Calculated surface energy, work function and mean nearest-neighbour distance for films that contain germanium

Computed values of the surface energy, work function and mean nearest-neighbour distance are given for 9 films that contain germanium. We used PBEsol within GPAW 26.7.0.

```
crystal,crystal structure,film,surface energy (J/m²),work function (eV),mean nearest-neighbour distance (Å)
Ni2SiGe(110),Pmm2,6.8 Å,1.016,4.788,2.3323
Cu2GeSe3(010),Cc,5.9 Å,0.372,5.346,2.3801
CoIrGe2(001),P2_1,9.6 Å,1.385,4.693,2.3997
CoPdGe2(001),P2_1,14.6 Å,0.873,4.594,2.4008
PdPtSiGe(100),Pmn2_1,3.6 Å,1.222,4.814,2.4179
HfNiSiGe(100),Pmn2_1,7.8 Å,1.433,4.241,2.4348
PtGe(001),Pnma,12.1 Å,1.383,4.643,2.4851
SrGe2(11-20),CdI2 type,10.3 Å,0.687,3.669,2.7539
GeSn(10-10),NiAs type,6.7 Å,0.558,4.538,2.8487
```

The work function spans from 3.669 eV for SrGe2(11-20) to 5.346 eV for Cu2GeSe3(010). A larger mean nearest-neighbour distance usually goes with a smaller work function in this set. Compare PdPtSiGe(100) with CoIrGe2(001). The mean nearest-neighbour distance is larger for PdPtSiGe(100) (2.4179 Å against 2.3997 Å). The work function is larger for PdPtSiGe(100) (4.814 eV against 4.693 eV).